This memo collects calculated formation energy, longitudinal speed of sound, bulk modulus and Poisson's ratio for 18 crystals of two elements. The calculations were run with PBE in SIESTA 5.4.2.

<table>
<tr><th>crystal</th><th>structure</th><th>formation energy (eV/atom)</th><th>longitudinal speed of sound (km/s)</th><th>bulk modulus (GPa)</th><th>Poisson's ratio</th></tr>
<tr><td>HgSb4</td><td>P2_1/c</td><td>0.04</td><td>2.3</td><td>21.2</td><td>0.2968</td></tr>
<tr><td>CsI</td><td>CsCl type</td><td>-1.92</td><td>2.4</td><td>14.8</td><td>0.2695</td></tr>
<tr><td>SiPb3</td><td>P6_3mc</td><td>0.40</td><td>2.4</td><td>30.5</td><td>0.3625</td></tr>
<tr><td>LiPb</td><td>CsCl type</td><td>-0.28</td><td>2.5</td><td>31.3</td><td>0.3121</td></tr>
<tr><td>InBi</td><td>zinc blende</td><td>-0.01</td><td>2.8</td><td>32.4</td><td>0.3158</td></tr>
<tr><td>MgAu3</td><td>Cu3Au type</td><td>-0.39</td><td>3.2</td><td>111.4</td><td>0.3902</td></tr>
<tr><td>PbS</td><td>rock salt</td><td>-0.64</td><td>3.5</td><td>50.5</td><td>0.2578</td></tr>
<tr><td>Cu3Pt</td><td>Cu3Au type</td><td>-0.12</td><td>4.4</td><td>168.3</td><td>0.3582</td></tr>
<tr><td>MnZn3</td><td>Cu3Au type</td><td>-0.08</td><td>4.5</td><td>87.9</td><td>0.2621</td></tr>
<tr><td>TaNb</td><td>CsCl type</td><td>0.00</td><td>4.5</td><td>188.2</td><td>0.3790</td></tr>
<tr><td>AlSb</td><td>zinc blende</td><td>-0.19</td><td>4.7</td><td>49.0</td><td>0.2512</td></tr>
<tr><td>VZn3</td><td>Cu3Au type</td><td>-0.09</td><td>5.5</td><td>124.0</td><td>0.2492</td></tr>
<tr><td>Zn3Mo</td><td>Cu3Au type</td><td>-0.08</td><td>5.7</td><td>157.2</td><td>0.2560</td></tr>
<tr><td>NbMo</td><td>CsCl type</td><td>-0.12</td><td>5.9</td><td>219.5</td><td>0.3367</td></tr>
<tr><td>Al3Cu</td><td>Cu3Au type</td><td>-0.04</td><td>6.0</td><td>93.8</td><td>0.3224</td></tr>
<tr><td>AlRh</td><td>CsCl type</td><td>-1.08</td><td>6.3</td><td>193.7</td><td>0.2919</td></tr>
<tr><td>Al2Co</td><td>Cmmm</td><td>-0.33</td><td>6.9</td><td>148.4</td><td>0.3118</td></tr>
<tr><td>ZrN</td><td>NiAs type</td><td>-1.92</td><td>7.8</td><td>241.8</td><td>0.2518</td></tr>
</table>

The bulk modulus and the longitudinal speed of sound mostly move in the same direction. A crystal with a higher bulk modulus usually also has a higher longitudinal speed of sound. Comparing TaNb with Al3Cu shows an exception. The bulk modulus of TaNb is higher (188.2 GPa against 93.8 GPa), while its longitudinal speed of sound is lower (4.5 km/s against 6.0 km/s).

A further exception appears for MgAu3 and AlSb. Although the bulk modulus of MgAu3 (111.4 GPa) is higher than that of AlSb (49.0 GPa), the longitudinal speed of sound of MgAu3, 3.2 km/s, is lower than the 4.7 km/s found for AlSb. Of the crystals in the table, 3 contain lead. Their mean bulk modulus is 37.4 GPa, while the remaining crystals average 123.4 GPa. The bulk modulus ranges from 14.8 GPa for CsI to 241.8 GPa for ZrN.